### Calculated values of density of states near the Fermi level and Fermi velocity across crystals of space group Cmmm

Below we give the density of states near the Fermi level and Fermi velocity for 7 crystals of space group Cmmm, as calculated with PBE in FLEUR. Before computing these values, we optimize the structures with PBEsol. We obtain the mean atomic mass from the chemical formula, not from the calculations.

```
crystal  DOS within 0.2 eV of the Fermi level (states/eV per atom)  mean Fermi velocity (×10⁵ m/s)  mean atomic mass (u)
NbW3                                                           0.4                             7.5                161.11
TiNb                                                           1.7                             3.7                 70.39
TiMo3                                                          0.9                             4.6                 83.93
WMo                                                            0.5                             7.8                139.90
TiCo2Mo                                                        1.0                             3.4                 65.42
NbW                                                            0.6                             7.7                138.37
Co2WMo                                                         0.6                             5.0                 99.41
```

The mean atomic mass and the density of states near the Fermi level run in opposite directions: where the mean atomic mass is higher, the density of states near the Fermi level is usually lower. The trend does not hold for TiNb and TiCo2Mo. Although the mean atomic mass of TiNb is higher (70.39 u against 65.42 u), its density of states near the Fermi level is higher (1.7 states/eV per atom against 1.0 states/eV per atom). The table spans density of states near the Fermi level values between 0.4 states/eV per atom, for NbW3, and 1.7 states/eV per atom, for TiNb. We split the table into the 3 crystals that contain titanium and the others. Their mean density of states near the Fermi level is 1.2 states/eV per atom and 0.5 states/eV per atom, respectively.